The 13 carbon vacancies in crystals that contain nitrogen below are listed with their maximum shift of a host atom, outward shift of the neighbours and density of states near the Fermi level, computed by r2SCAN in VASP.

```json
[
  {"crystal": "ZrHfCN", "crystal structure": "R3m", "defect": "C vacancy, cell of 27 atoms", "max. shift of a host atom (Å)": 0.102, "mean outward shift of neighbours (Å)": 0.1, "DOS within 0.4 eV of the Fermi level (states/eV per atom)": 0.25},
  {"crystal": "Ta3Nb2CN4", "crystal structure": "P3m1", "defect": "C vacancy, cell of 39 atoms", "max. shift of a host atom (Å)": 0.038, "mean outward shift of neighbours (Å)": 0.0, "DOS within 0.4 eV of the Fermi level (states/eV per atom)": 0.24},
  {"crystal": "Nb2CN", "crystal structure": "R-3m", "defect": "C vacancy, cell of 27 atoms", "max. shift of a host atom (Å)": 0.067, "mean outward shift of neighbours (Å)": 0.0, "DOS within 0.4 eV of the Fermi level (states/eV per atom)": 0.35},
  {"crystal": "TaMoCN", "crystal structure": "P-6m2", "defect": "C vacancy, cell of 31 atoms", "max. shift of a host atom (Å)": 0.143, "mean outward shift of neighbours (Å)": 0.1, "DOS within 0.4 eV of the Fermi level (states/eV per atom)": 0.40},
  {"crystal": "Ta3CN2", "crystal structure": "R32", "defect": "C vacancy, cell of 23 atoms", "max. shift of a host atom (Å)": 0.027, "mean outward shift of neighbours (Å)": 0.0, "DOS within 0.4 eV of the Fermi level (states/eV per atom)": 0.35},
  {"crystal": "TiNbCN", "crystal structure": "P4/mmm", "defect": "C vacancy, cell of 31 atoms", "max. shift of a host atom (Å)": 0.071, "mean outward shift of neighbours (Å)": 0.1, "DOS within 0.4 eV of the Fermi level (states/eV per atom)": 0.40},
  {"crystal": "Hf2CN", "crystal structure": "P-3m1", "defect": "C vacancy, cell of 35 atoms", "max. shift of a host atom (Å)": 0.142, "mean outward shift of neighbours (Å)": 0.1, "DOS within 0.4 eV of the Fermi level (states/eV per atom)": 0.26},
  {"crystal": "ZrHf2CN2", "crystal structure": "Imm2", "defect": "C vacancy, cell of 29 atoms", "max. shift of a host atom (Å)": 0.095, "mean outward shift of neighbours (Å)": 0.1, "DOS within 0.4 eV of the Fermi level (states/eV per atom)": 0.26},
  {"crystal": "Ti2NbCN2", "crystal structure": "P3m1", "defect": "C vacancy, cell of 23 atoms", "max. shift of a host atom (Å)": 0.075, "mean outward shift of neighbours (Å)": 0.1, "DOS within 0.4 eV of the Fermi level (states/eV per atom)": 0.42},
  {"crystal": "Zr2Hf2C3N", "crystal structure": "R-3m", "defect": "C vacancy (next to 3 Hf and 3 Zr), cell of 31 atoms", "max. shift of a host atom (Å)": 0.080, "mean outward shift of neighbours (Å)": 0.1, "DOS within 0.4 eV of the Fermi level (states/eV per atom)": 0.20},
  {"crystal": "ZrTi3C3N", "crystal structure": "R3m", "defect": "C vacancy (site 1 of 3), cell of 31 atoms", "max. shift of a host atom (Å)": 0.106, "mean outward shift of neighbours (Å)": 0.1, "DOS within 0.4 eV of the Fermi level (states/eV per atom)": 0.24},
  {"crystal": "Zr3HfC3N", "crystal structure": "R3m", "defect": "C vacancy (site 2 of 3), cell of 31 atoms", "max. shift of a host atom (Å)": 0.077, "mean outward shift of neighbours (Å)": 0.1, "DOS within 0.4 eV of the Fermi level (states/eV per atom)": 0.21},
  {"crystal": "Ta6C2N", "crystal structure": "P312", "defect": "C vacancy (site 2 of 2), cell of 26 atoms", "max. shift of a host atom (Å)": 0.036, "mean outward shift of neighbours (Å)": 0.0, "DOS within 0.4 eV of the Fermi level (states/eV per atom)": 0.34}
]
```

A larger outward shift of the neighbours mostly goes with a larger maximum shift of a host atom in these crystals.